# Crystals that contain oxygen compared by volume per atom, density, effective hole mass and minimum direct gap

The values in the following table, the volume per atom, density, effective hole mass and minimum direct gap of 8 crystals that contain oxygen, were obtained from PBEsol calculations in GPAW.

```
crystal                  volume per atom (Å³)  density (g/cm³)  hole mass (mₑ)  minimum direct gap (eV)
BaO2 (I4/mmm)                            16.3             5.75           2.966                     2.04
HfGe4SnO8 (P2/m)                         14.3             5.95           1.235                     1.56
ScAgO2 (P6_3/mmc)                        13.5             5.67           1.435                     2.74
TiSn3O6 (P4/mmm)                         12.6             6.59           0.374                     1.25
NaScO2 (R-3m)                            11.6             3.58           0.974                     4.71
BaSrP4O12 (P2/m)                         11.4             4.36           2.834                     5.27
V2ZnO6 (C2/m)                            10.9             4.45           1.231                     2.22
YBO3 (cubic perovskite)                   8.1             6.03           0.697                     3.74
```

Of the crystals in the table, BaSrP4O12 has the largest minimum direct gap, at 5.27 eV, while TiSn3O6 has the smallest, at 1.25 eV. The minimum direct gap and the density largely run against each other: a larger minimum direct gap usually comes with a lower density. Not every pair fits, however. Compared with BaO2, YBO3 has the larger minimum direct gap, 3.74 eV against 2.04 eV, and still its density of 6.03 g/cm³ is higher than the 5.75 g/cm³ of BaO2.